Films that contain silicon compared by ionisation energy, minimum direct gap, surface energy relative to the bulk and H2 and electron affinity

This table brings together 7 films that contain silicon and their ionisation energy, minimum direct gap, surface energy relative to the bulk and H2 and electron affinity. The numbers come from r2SCAN calculations run in the unnamed plane-wave code.

| crystal | crystal structure | film | ionisation energy (eV) | minimum direct gap (eV) | surface energy against bulk and H2 (J/m²) | electron affinity (eV) |
|---|---|---|---|---|---|---|
| Si5C(100) | I-4m2 | 7.1 Å, H-capped | 4.21 | 0.4 | -0.4 | 3.8 |
| Si3Sn(010) | Fmm2 | 14.5 Å, H-capped | 4.48 | 0.8 | 0.3 | 3.8 |
| SiGe(11-20) | P3m1 | 6.0 Å, H-capped | 4.84 | 1.8 | 0.2 | 3.1 |
| Si2Sn(100) | Imma | 4.0 Å, H-capped | 4.98 | 1.6 | 0.2 | 3.4 |
| SiSn(010) | Cm | 4.2 Å, H-capped | 5.09 | 2.0 | 0.3 | 3.0 |
| Si2Ge3Sn(11-20) | P3m1 | 4.0 Å, H-capped | 5.12 | 2.3 | 0.2 | 2.8 |
| SiC(10-10) | P6_3mc | 5.4 Å, H-capped | 5.30 | 3.6 | 0.0 | 1.7 |

If you sort the crystals by electron affinity, the minimum direct gap generally falls as you go, if not at every single step. Of all the crystals in the table, SiC(10-10) has the largest minimum direct gap at 3.6 eV, while Si5C(100) has the smallest minimum direct gap at 0.4 eV.